The table contains 16 point defects in crystals that contain scandium. For each crystal it shows the maximum gap near the Fermi level and change in volume per atom, calculated with PBE in VASP 6.6.1.

| crystal | crystal structure | defect | max. gap near the Fermi level (eV) | change in volume (%) |
|---|---|---|---|---|
| Sc3Al2N5 | R-3m | Ge-doped, cell of 40 atoms | 0.31 | 0.27 |
| Sc4AlN5 | R-3m | Pb-doped, cell of 40 atoms | 0.32 | 2.78 |
| RbScCdN2 | P-4m2 | 25% Ti | 0.36 | 0.73 |
| YSc2AlN4 | C2/m | 12.5% Zr, +1% biaxial strain in the (100) plane | 0.43 | 0.12 |
| Sc2AlIn2N5 | Imm2 | 10% O | 0.59 | 2.26 |
| YScGaN3 | P3m1 | O-doped, cell of 24 atoms | 0.82 | -0.13 |
| ScInN2 | C2 | Sn-doped, cell of 36 atoms | 1.23 | 1.35 |
| ScAl2InN4 | R3m | S-doped, cell of 32 atoms | 1.31 | 4.13 |
| ScGaN2 | R-3m | Al-doped, cell of 28 atoms | 1.39 | -0.87 |
| Sc2GaInN4 | Pmm2 | C-doped, cell of 32 atoms | 1.43 | 0.76 |
| ScAlO3 | R3c | 25% Co | 1.92 | 0.01 |
| ScAl3N4 | Pm-3m | C-doped, cell of 32 atoms | 2.01 | 0.91 |
| ScGaIn2O6 | R3 | Hf-doped, cell of 40 atoms | 2.01 | 1.44 |
| ScInO3 | R-3 | 12.5% Ti | 2.94 | -0.09 |
| ScAlGa2O6 | R3 | Hf-doped, cell of 40 atoms | 3.56 | 2.06 |
| LuY2ScO6 | P3m1 | Sr-doped, cell of 40 atoms | 3.75 | 1.98 |

The change in volume per atom is largest for S-doped ScAl2InN4, at 4.13 %, and smallest for Al-doped ScGaN2, at -0.87 %. For these crystals, the change in volume per atom and the maximum gap near the Fermi level are not related in any obvious way.